For 12 point defects in crystals that contain silicon, the maximum shift of a host atom and density of states near the Fermi level have been calculated with PBEsol, using the unnamed code. The results are collected in the table below.

```
crystal	crystal structure	defect	max. shift of a host atom (Å)	DOS within 0.4 eV of the Fermi level (states/eV per atom)
Si2Ge7Sn	R3m	Ge-on-Si antisite (next to 3 Ge and 1 Sn), cell of 40 atoms	0.045	0.07
Si3C	Imm2	H interstitial, cell of 41 atoms	0.051	0.11
Si7Ge	R3	Si-on-Ge antisite, cell of 32 atoms	0.057	0.13
SiGe	C2/c	Ge-on-Si antisite, cell of 32 atoms	0.056	0.19
Co2NiSi6	I4/mmm	Co vacancy, cell of 35 atoms	0.099	0.22
CaSi2	R-3m	Si interstitial, cell of 25 atoms	1.377	0.26
HfTa2Si6	C222	Hf vacancy, cell of 35 atoms	0.154	0.28
PtSi	Pnma	Si-on-Pt antisite, cell of 32 atoms	0.210	0.29
NiIr2Si6	I4/mmm	Ni vacancy, cell of 35 atoms	0.072	0.29
ThIrSi3	I4mm	Si-on-Ir antisite, −2% biaxial strain in the (001) plane, cell of 25 atoms	0.283	0.47
TiSi	Cmmm	H interstitial, cell of 33 atoms	0.319	0.58
ZrTi3Mo4Si8	C2	Zr-on-Ti antisite (site 1 of 2), cell of 32 atoms	0.095	0.60
```

Of the crystals in the table, the Si interstitial in CaSi2 has the largest maximum shift of a host atom, at 1.377 Å, and the Ge-on-Si antisite in Si2Ge7Sn the smallest, at 0.045 Å. Crystals with a larger maximum shift of a host atom tend to have a higher density of states near the Fermi level as well, although the relation is not strict. The Si interstitial in CaSi2 and the Zr-on-Ti antisite in ZrTi3Mo4Si8 form an exception: the larger maximum shift of a host atom belongs to the Si interstitial in CaSi2 (1.377 Å, compared with 0.095 Å), whereas its density of states near the Fermi level (0.26 states/eV per atom) is lower than that of the Zr-on-Ti antisite in ZrTi3Mo4Si8 (0.60 states/eV per atom).